Computed surface energy and minimum direct gap of films that contain nitrogen

The following 15 films that contain nitrogen were calculated with PBEsol. The program was VASP 6.6.1. The table shows their surface energy and minimum direct gap.

```
crystal           crystal structure    film  surface energy (J/m²)  minimum direct gap (eV)
Sc3AlN4(100)                 I4/mmm   8.8 Å                    1.2                      0.4
NaTaN2(11-20)                  R-3m   4.7 Å                    2.2                      0.4
Zn2GaPN4(100)                   I-4   8.9 Å                    2.8                      0.7
Sc3Al2N5(010)                  Immm   8.8 Å                    1.2                      0.7
AlIn3N4(11-20)                 P3m1   6.9 Å                    1.4                      0.8
ScGa2InN4(11-20)               P3m1   5.0 Å                    1.5                      1.0
Al2In2PN3(010)                   Cm   7.0 Å                    1.0                      1.1
ScInN2(010)                      Cm   5.3 Å                    1.6                      1.1
Ta3N5(010)                     Cmcm  10.2 Å                    1.6                      1.3
Ga5InN6(10-10)                 P31m  14.6 Å                    1.8                      1.5
Al3InN4(010)                     Cm   8.0 Å                    1.9                      1.6
YAl2N3(110)                  Cmc2_1   5.0 Å                    1.7                      1.8
ScAlN2(11-20)                  P3m1   6.7 Å                    1.6                      2.3
Ga3AsN2(100)                   Imm2   3.4 Å                    0.6                      2.5
GaNO4(100)                      I-4   4.5 Å                   -0.6                      3.2
```

Here the minimum direct gap does not follow the surface energy in any clear way.